For 7 point defects in crystals that contain germanium, the defect formation energy and density of states near the Fermi level given below were calculated with PBEsol using GPAW.

```
crystal,crystal structure,defect,defect formation energy (eV),DOS within 0.4 eV of the Fermi level (states/eV per atom)
Si3GeSn2C4,R3m,"Sn-on-Si antisite (next to 3 C), cell of 30 atoms",0.3,0.117
Ge5C,P3m1,"He interstitial, cell of 25 atoms",0.8,0.121
W5Si6Ge4,Cm,"Ge vacancy (site 2 of 4), cell of 29 atoms",1.9,0.322
Ge3C,R3m,"C-on-Ge antisite (next to 3 C), cell of 28 atoms",2.1,0.266
ZrTi3Si3Ge,Pm,"Si vacancy (site 2 of 3), cell of 31 atoms",2.6,0.529
WSiGe,Amm2,"W-on-Ge antisite (next to 2 Ge, 3 Si and 5 W), cell of 24 atoms",2.6,0.311
Zr4GeSb7,Pm,"Sb interstitial, cell of 25 atoms",5.0,0.405
```

Among the crystals listed, the Si vacancy in ZrTi3Si3Ge has the highest density of states near the Fermi level, at 0.529 states/eV per atom, and the Sn-on-Si antisite in Si3GeSn2C4 the lowest density of states near the Fermi level, at 0.117 states/eV per atom. In most pairs of crystals, the one whose density of states near the Fermi level is higher also has the higher defect formation energy. The Ge vacancy in W5Si6Ge4 has a higher density of states near the Fermi level than the C-on-Ge antisite in Ge3C (0.322 states/eV per atom against 0.266 states/eV per atom), yet its defect formation energy is lower, at 1.9 eV against 2.1 eV. A mean density of states near the Fermi level of 0.168 states/eV per atom applies to the 3 crystals that contain carbon, while the rest average 0.392 states/eV per atom.

Defect energies are stated for neutral defects, with atoms exchanged against the pure elements.